We calculate the mean nearest-neighbour distance and density of 9 crystals of space group P6_3/mmc with PET-OMat-S in UPET 0.3.1, and the following table reports the results. The calculations do not produce the mean atomic mass. We obtain it from the formula.

| crystal | mean nearest-neighbour distance (Å) | density (g/cm³) | mean atomic mass (u) |
|---|---|---|---|
| WMoC2 | 2.20 | 12.0 | 76.0 |
| V4AlN3 | 2.10 | 5.5 | 34.1 |
| TiAg3 | 2.89 | 8.8 | 92.9 |
| MnMoN2 | 2.10 | 7.9 | 44.7 |
| Nb2PC | 2.33 | 6.9 | 57.2 |
| Sc2BiP | 2.74 | 6.1 | 82.5 |
| MnCoSi | 2.36 | 6.9 | 47.3 |
| RuWN2 | 2.15 | 12.7 | 78.2 |
| TiCo2 | 2.46 | 7.5 | 55.2 |

Crystals with a larger mean nearest-neighbour distance mostly have a higher mean atomic mass as well. MnCoSi and RuWN2 depart from the trend. With a mean nearest-neighbour distance of 2.36 Å, MnCoSi exceeds RuWN2 (2.15 Å), yet the mean atomic mass of MnCoSi, 47.3 u, is lower than that of RuWN2, 78.2 u. A comparison of TiCo2 with WMoC2 gives one more exception. The mean nearest-neighbour distance is larger for TiCo2 (2.46 Å) than for WMoC2 (2.20 Å), but the mean atomic mass is lower for TiCo2 (55.2 u) than for WMoC2 (76.0 u).